We calculated the transverse speed of sound, estimated Vickers hardness, elastic constant C12 and Poisson's ratio of 11 crystals that contain boron with PET-MAD-S 1.6 in UPET and give the results in the table.

<table>
<tr><th>crystal</th><th>structure</th><th>transverse speed of sound (km/s)</th><th>estimated Vickers hardness (GPa)</th><th>C12 (GPa)</th><th>Poisson's ratio</th></tr>
<tr><td>InBSb2</td><td>P3m1</td><td>2.157</td><td>4</td><td>26</td><td>0.28</td></tr>
<tr><td>AlBN2</td><td>P-4m2</td><td>7.483</td><td>29</td><td>39</td><td>0.21</td></tr>
<tr><td>InB5Sb4As2</td><td>P3m1</td><td>3.192</td><td>9</td><td>44</td><td>0.23</td></tr>
<tr><td>InBP2</td><td>R3m</td><td>3.398</td><td>7</td><td>45</td><td>0.26</td></tr>
<tr><td>Al2BAsP2</td><td>P3m1</td><td>4.448</td><td>9</td><td>50</td><td>0.23</td></tr>
<tr><td>InBAsP</td><td>P-4m2</td><td>3.067</td><td>7</td><td>56</td><td>0.28</td></tr>
<tr><td>InB3As4</td><td>P-43m</td><td>3.470</td><td>10</td><td>68</td><td>0.23</td></tr>
<tr><td>B4Sb2AsP</td><td>P-42m</td><td>4.433</td><td>16</td><td>75</td><td>0.17</td></tr>
<tr><td>InB3P4</td><td>P-43m</td><td>4.494</td><td>12</td><td>91</td><td>0.25</td></tr>
<tr><td>Al2GaBN4</td><td>I-42m</td><td>5.962</td><td>23</td><td>156</td><td>0.23</td></tr>
<tr><td>GaBN2</td><td>P3m1</td><td>4.991</td><td>20</td><td>176</td><td>0.28</td></tr>
</table>

In most cases a crystal whose estimated Vickers hardness is higher than another's also has a transverse speed of sound that is higher. One case against the tendency: InB3As4 has an estimated Vickers hardness of 10 GPa and Al2BAsP2 one of 9 GPa, but the transverse speed of sound of InB3As4 (3.470 km/s) is lower than that of Al2BAsP2 (4.448 km/s). Of the crystals in the table, AlBN2 has the highest transverse speed of sound, 7.483 km/s, and InBSb2 the lowest, 2.157 km/s.